The values in the table are computed ones: the densities of states near the Fermi level of 9 crystals of space group C2/m, from LDA runs in GPAW 26.7.0. We did not relax the structures with the same method. They had been relaxed with r2SCAN+rVV10 before these calculations. The mean atomic mass is not a calculated property here. It is taken straight from the composition given by the formula.

| crystal | mean atomic mass (u) | DOS within 0.2 eV of the Fermi level (states/eV per atom) |
|---|---|---|
| CoPS3 | 37.22 | 0.54 |
| CoAsS3 | 46.01 | 0.06 |
| PtMoS4 | 69.88 | 0.52 |
| Ti2MoSe6 | 73.95 | 0.62 |
| Ti2TaSe6 | 83.39 | 0.47 |
| Ti2WSe6 | 83.71 | 0.57 |
| TiPtSe4 | 93.14 | 0.28 |
| PtMoSe4 | 101.15 | 0.55 |
| PtMoTe4 | 133.57 | 0.51 |

Among these crystals, CoAsS3 has the lowest density of states near the Fermi level, 0.06 states/eV per atom, while Ti2MoSe6 has the highest density of states near the Fermi level, 0.62 states/eV per atom. Knowing the density of states near the Fermi level of a crystal in this table tells you little about its mean atomic mass. Averaged over the 4 crystals that contain molybdenum, the density of states near the Fermi level is 0.55 states/eV per atom. For the remaining crystals the average is 0.38 states/eV per atom.